The density, mean nearest-neighbour distance and band gap in this table were calculated for 9 crystals that contain oxygen with r2SCAN. The calculations were run in the unnamed code. The mean atomic mass follows from the formula, so it is not a calculated result.

```
crystal             density (g/cm³)  mean nearest-neighbour distance (Å)  mean atomic mass (u)  band gap (eV)
Ba3MoO6 (C2/m)                 5.95                                2.145                    60           2.35
ZrTi3O8 (I-42m)                4.89                                1.894                    30           2.95
Nb4O5 (P4_2/nmc)               7.03                                2.095                    50           0.00
MgO (zinc blende)              2.82                                1.976                    20           4.34
SnO (rock salt)                6.84                                2.538                    67           0.00
LiSn2BiO6 (P4/mmm)             7.02                                2.163                    55           2.68
LiInO2 (I4_1/amd)              5.86                                2.168                    38           2.55
TiPbTeO2 (I4mm)                7.73                                2.320                    83           0.00
YTaO4 (Pmma)                   4.18                                1.943                    56           1.49
```

In general, the density tends to be lower where the band gap is larger, though not in every case. LiSn2BiO6 goes against this trend. Its band gap is larger than that of YTaO4, 2.68 eV against 1.49 eV. Yet its density is higher, 7.02 g/cm³ against 4.18 g/cm³.